### Work function, maximum atomic spin moment and density of states near the Fermi level of films with (110) faces that contain oxygen

For 6 films with (110) faces that contain oxygen, work function, maximum atomic spin moment and density of states near the Fermi level as calculated with PBE using GPAW 26.7.0.

```
crystal       crystal structure                     film  work function (eV)  max. spin moment of an atom (μB)  DOS within 0.2 eV of the Fermi level (states/eV per atom)
Zn2CuO3(110)                  –  10 Å, Cu at the surface                5.75                             0.427                                                      0.328
FeSbO4(110)              I4_1md                    4.7 Å                6.53                             3.821                                                      0.200
Mn2CdO3(110)                  –   9 Å, Cd at the surface                4.38                             3.975                                                      0.547
Mn2FeO3(110)                  –   9 Å, Fe at the surface                3.75                             4.110                                                      0.777
Mn2CoO3(110)                  –   9 Å, Co at the surface                4.06                             4.123                                                      0.600
MnO(110)                      –   9 Å, Mn at the surface                3.46                             4.257                                                      0.577
```

Maximum atomic spin moment tends to fall as work function rises in this table. For FeSbO4(110) the work function is larger than for Zn2CuO3(110) (6.53 eV, 5.75 eV), but the maximum atomic spin moment is larger (3.821 μB, 0.427 μB). Maximum atomic spin moment ranges from 0.427 μB for Zn2CuO3(110) to 4.257 μB for MnO(110).